This table holds calculated minimum direct gap, ionisation energy and mean nearest-neighbour distance for 8 films with (010) faces. The method is r2SCAN+rVV10, and the program is the unnamed code.

```
crystal          crystal structure    film  minimum direct gap (eV)  ionisation energy (eV)  mean nearest-neighbour distance (Å)
KCSN(010)                     Pbcm   9.9 Å                     4.71                   6.206                                1.700
ScIn2Cu3O6(010)               C2/m   4.9 Å                     0.95                   4.561                                1.872
PbO2(010)                     Pbcn  14.8 Å                     0.51                   7.647                                2.115
FeAsSe(010)                 P2_1/c   5.8 Å                     0.45                   4.981                                2.285
InAgS2(010)                 Pna2_1   8.2 Å                     1.64                   6.126                                2.443
Nb2O5(010)                    Pmmn  12.9 Å                     2.67                   6.085                                1.859
Sn3PbO8(010)                  Cmmm  10.4 Å                     0.71                   7.468                                2.034
NbVO5(010)                      Cm   9.2 Å                     2.19                   6.994                                1.736
```

Crystals with a larger minimum direct gap mostly have a smaller mean nearest-neighbour distance. InAgS2(010) and PbO2(010) go against this. InAgS2(010) has the larger minimum direct gap, 1.64 eV to 0.51 eV, while its mean nearest-neighbour distance of 2.443 Å is larger than the 2.115 Å of PbO2(010). The minimum direct gap ranges from 0.45 eV for FeAsSe(010) up to 4.71 eV for KCSN(010).